### Band gaps in a set of crystals that contain oxygen

This table collects PBE results for the band gaps of 14 crystals that contain oxygen. I performed the calculations with CP2K 2026.2. All structures were relaxed with PBEsol prior to the calculations reported here. The mean atomic mass in the table is not a result of the calculations but follows directly from each formula.

| crystal | band gap (eV) | mean atomic mass (u) |
|---|---|---|
| Al2CO (P-6m2) | 2.0 | 20.49 |
| ZrTiGe2O8 (Immm) | 1.5 | 34.36 |
| MgCu3O4 (Pm) | 0.0 | 34.87 |
| BaMoP2O8 (C2/m) | 0.0 | 35.27 |
| Ti3TaO8 (Immm) | 0.0 | 37.71 |
| MgGaInO4 (R3m) | 2.1 | 38.98 |
| Al2FeBiO6 (R3) | 0.9 | 41.48 |
| BaSrTi2O6 (Pmma) | 1.8 | 41.67 |
| TaNbSb2O10 (Pm) | 1.1 | 48.38 |
| AlBiO4 (P3_221) | 1.4 | 49.99 |
| La2ScRuO6 (P4/mmm) | 0.0 | 51.98 |
| ZnSn4O5 (R-3m) | 0.0 | 62.02 |
| Sc2TeSeO (Cm) | 0.0 | 62.50 |
| Y4TeSeO4 (Cmmm) | 1.6 | 62.62 |

I find no clear relation between the band gap and the mean atomic mass in this set.

With PBE, calculated band gaps generally come out below the measured ones. Whether all of these crystals can actually be made is not addressed by the calculations, and some of them exist only on paper.